## Crystals that contain boron: calculated density and volume per atom

The table lists the density and volume per atom of 18 crystals that contain boron, calculated with HSE06 in VASP.

<table>
<tr><th>crystal</th><th>structure</th><th>density (g/cm³)</th><th>volume per atom (Å³)</th></tr>
<tr><td>TlCu2BSe4</td><td>I-4</td><td>6.45</td><td>21.19</td></tr>
<tr><td>MoB3</td><td>R-3m</td><td>5.91</td><td>9.03</td></tr>
<tr><td>Ga3BN4</td><td>P-43m</td><td>5.87</td><td>9.76</td></tr>
<tr><td>GaBN2</td><td>P-4m2</td><td>5.41</td><td>8.33</td></tr>
<tr><td>GaBN2</td><td>P3m1</td><td>5.28</td><td>8.54</td></tr>
<tr><td>GaBN2</td><td>R3m</td><td>5.28</td><td>8.54</td></tr>
<tr><td>CuBSeS</td><td>I2_12_12_1</td><td>4.97</td><td>15.49</td></tr>
<tr><td>B2AsN</td><td>P-4m2</td><td>4.87</td><td>9.42</td></tr>
<tr><td>GaB3N4</td><td>P-43m</td><td>4.63</td><td>7.09</td></tr>
<tr><td>B4AsN3</td><td>P-43m</td><td>4.35</td><td>7.64</td></tr>
<tr><td>Al2BAs3</td><td>Imm2</td><td>4.11</td><td>19.50</td></tr>
<tr><td>Al3B3SbP2N3</td><td>P31m</td><td>3.83</td><td>12.25</td></tr>
<tr><td>B4AsP3</td><td>I-42m</td><td>3.65</td><td>12.01</td></tr>
<tr><td>AlB2</td><td>P6/mmm</td><td>3.18</td><td>8.46</td></tr>
<tr><td>Mg3BN3</td><td>P4/mmm</td><td>2.81</td><td>10.62</td></tr>
<tr><td>MgB2</td><td>P6/mmm</td><td>2.67</td><td>9.51</td></tr>
<tr><td>Na4InBH8Cl2O8</td><td>P-4m2</td><td>2.47</td><td>11.91</td></tr>
<tr><td>Na2BH4ClO4</td><td>P4/nmm</td><td>2.08</td><td>10.64</td></tr>
</table>

- The volume per atom spans from 7.09 Å³ for GaB3N4 to 21.19 Å³ for TlCu2BSe4.
- No systematic trend connects the volume per atom with the density in the table.
- For a crystal, the density is the mean atomic mass divided by the volume per atom, and with u and Å³ a factor of 1.6605 converts it to g/cm³.